**Calculated values of lattice parameter b and lattice parameter a for crystals of space group I2_12_12_1 that contain tin**

The following table collects the calculated lattice parameter b and lattice parameter a of 10 crystals of space group I2_12_12_1 that contain tin. The calculations were carried out in UPET at the PET-OMat-S level.

| crystal | b (Å) | a (Å) |
|---|---|---|
| GeSn2Pb | 6.5437 | 6.550 |
| GeSn | 6.2183 | 6.226 |
| SiGeSn2 | 6.1384 | 6.133 |
| MgSnSbP | 6.3409 | 6.127 |
| SiSn | 6.0509 | 6.058 |
| MgSnBiP | 6.4227 | 6.040 |
| SiGe2Sn | 5.9219 | 5.917 |
| GeSn2C | 5.7620 | 5.644 |
| ZnSnTeC | 5.5047 | 5.368 |
| SiGe2SnC4 | 4.6788 | 4.671 |

The lattice parameter b ranges from 4.6788 Å for SiGe2SnC4 to 6.5437 Å for GeSn2Pb. The lattice parameter a and the lattice parameter b tend to rise together across the table. The tendency does not hold for SiGeSn2 and MgSnBiP. With a lattice parameter a of 6.133 Å, SiGeSn2 exceeds MgSnBiP (6.040 Å), but the lattice parameter b of SiGeSn2, 6.1384 Å, is smaller than that of MgSnBiP, 6.4227 Å. A mean lattice parameter b of 5.3152 Å is found for the 3 crystals that contain carbon, and one of 6.2338 Å for the rest. It should be kept in mind that these calculations say nothing about whether all of the crystals can be made. Several of them exist only on paper.